### Crystals that contain sulfur: calculated elastic constant C11 and Young's modulus

This table summarises the elastic constant C11 and Young's modulus of 19 crystals that contain sulfur. Each value comes from a SevenNet-l3i5 calculation run in SevenNet.

```
crystal	structure	C11 (GPa)	Young's modulus (GPa)
ZnIn2S4	I-4	44.8	43
NaAlS2	P3m1	53.7	30
Cd4Te2SeS	P3m1	54.5	33
Cd6Se5S	R3	65.7	38
TiSn3S8	R-3m	67.3	51
GaPd3BiS2	R-3m	70.5	45
Re3MoTe4S4	R3m	72.7	41
Zn3Cd2Se2S3	R3m	81.1	50
Ge4SeS7	R3m	82.1	61
Zn3CdSe2S2	P3m1	82.6	54
Mg4MnS5	P3m1	84.0	49
Li2TaNbS6	R-3	87.6	78
Zn5Hg2SeS6	R3m	90.0	55
TiZnCS	R3m	97.9	44
AlGaIn2S6	P-6m2	107.7	68
Sc2GaInS6	R3	109.7	63
VCr4CuS8	F-43m	132.8	92
VTl2CS	P-6m2	148.4	73
CaHfSO2	P4/mmm	344.8	160
```

As a rule, though not in every case, the elastic constant C11 is higher where the Young's modulus is higher. The tendency does not hold for Ge4SeS7 and TiZnCS. The Young's modulus is 61 GPa for Ge4SeS7 and 44 GPa for TiZnCS, while the elastic constant C11 is 82.1 GPa and 97.9 GPa respectively, so the elastic constant C11 of Ge4SeS7 is lower. At 344.8 GPa, the elastic constant C11 of CaHfSO2 is the highest in the set. At the other end, ZnIn2S4 has an elastic constant C11 of 44.8 GPa.